Exercise: comparing formation energies across crystals that contain hafnium

Using PBE as implemented in CP2K 2026.2, the formation energies were calculated for 11 crystals that contain hafnium. The results are shown below. The mean atomic mass is taken from the formula, not computed in the calculations.

```
crystal	mean atomic mass (u)	formation energy (eV/atom)
Sr2HfNbO6 (P4/mmm)	54	-3.105
HfNb4C2N3 (R3m)	62	-1.012
BaHfSnPbO6 (I-4)	74	-2.354
HfTiWMoSi4 (Pm)	77	-0.290
HfMo3N4 (P4/mmm)	65	-0.539
ZrHf2GeO8 (Pmm2)	54	-2.896
Hf2Ta2NbC5 (R-3m)	87	-0.862
Ca2HfSnO6 (P4mm)	47	-2.662
ZrHfMoN3 (P3m1)	68	-1.279
HfTa2W2MoC6 (Pm)	90	-0.380
HfTi2O6 (C2)	41	-3.114
```

Looking down the formation energy column, the largest value belongs to HfTiWMoSi4 (-0.290 eV/atom) and the smallest to HfTi2O6 (-3.114 eV/atom). Crystals with a higher mean atomic mass mostly have a higher formation energy as well.

A case that runs against it is BaHfSnPbO6, whose mean atomic mass of 74 u exceeds the 62 u of HfNb4C2N3, while its formation energy of -2.354 eV/atom is lower than the value for HfNb4C2N3, -1.012 eV/atom. The 5 crystals that contain oxygen have a mean formation energy of -2.826 eV/atom. The others have a mean of -0.727 eV/atom.